The table lists the volume per atom, density and band gap of 7 crystals that contain yttrium. All values were calculated with PBE in VASP 6.6.1.

| crystal | structure | volume per atom (Å³) | density (g/cm³) | band gap (eV) |
|---|---|---|---|---|
| Y2ZnSe4 | I-42m | 28.1 | 4.7 | 1.468 |
| Cs2RbYF6 | Fm-3m | 23.5 | 3.9 | 6.229 |
| YAlGe | Cmcm | 20.5 | 5.1 | 0.000 |
| YInSb2N4 | Pmm2 | 15.0 | 7.0 | 0.000 |
| NaYO2 | R-3m | 14.1 | 4.2 | 4.266 |
| YAl2InN4 | Cmmm | 11.6 | 5.6 | 0.768 |
| YAl3N4 | R-3m | 10.0 | 4.7 | 0.481 |

Of all crystals in the table, YInSb2N4 has the highest density, at 7.0 g/cm³. The lowest density belongs to Cs2RbYF6, at 3.9 g/cm³. Crystals with a higher density mostly have a smaller band gap. This is a tendency, not a strict rule. One exception is YAl2InN4 against YAlGe. YAl2InN4 has the higher density (5.6 g/cm³ against 5.1 g/cm³). Yet its band gap is larger: 0.768 eV against 0.000 eV. The mean density is 5.8 g/cm³ for the 3 crystals that contain nitrogen. It is 4.5 g/cm³ for the others. With PBE, calculated volumes usually exceed measured ones a little. The densities are then a little too low. Calculations of this kind do not show whether all of these crystals can be made. Some of them exist only on paper.